The table below gives the mean nearest-neighbour distance and density of states near the Fermi level of 11 crystals of space group Amm2, calculated with r2SCAN in GPAW 26.7.0.

| crystal | mean nearest-neighbour distance (Å) | DOS within 0.2 eV of the Fermi level (states/eV per atom) |
|---|---|---|
| Al3NiCuPt | 2.53 | 0.205 |
| TaWSi3Ge | 2.65 | 0.228 |
| Cu5AuSn2 | 2.65 | 0.247 |
| NbWSi3Ge | 2.66 | 0.247 |
| CuAg4AuSn2 | 2.87 | 0.262 |
| TaCr2WP4 | 2.38 | 0.384 |
| NiPt2Ge2 | 2.48 | 0.399 |
| ZrTiVSi3 | 2.62 | 0.419 |
| Ni4CuAuSn2 | 2.58 | 0.564 |
| TaV2CN2 | 2.12 | 0.591 |
| Y2Mg3Ag5 | 2.75 | 0.623 |

Across these crystals, the density of states near the Fermi level and the mean nearest-neighbour distance vary without any clear relation to each other. At 2.87 Å, the mean nearest-neighbour distance of CuAg4AuSn2 is the largest in the table. That of TaV2CN2, at 2.12 Å, is the smallest.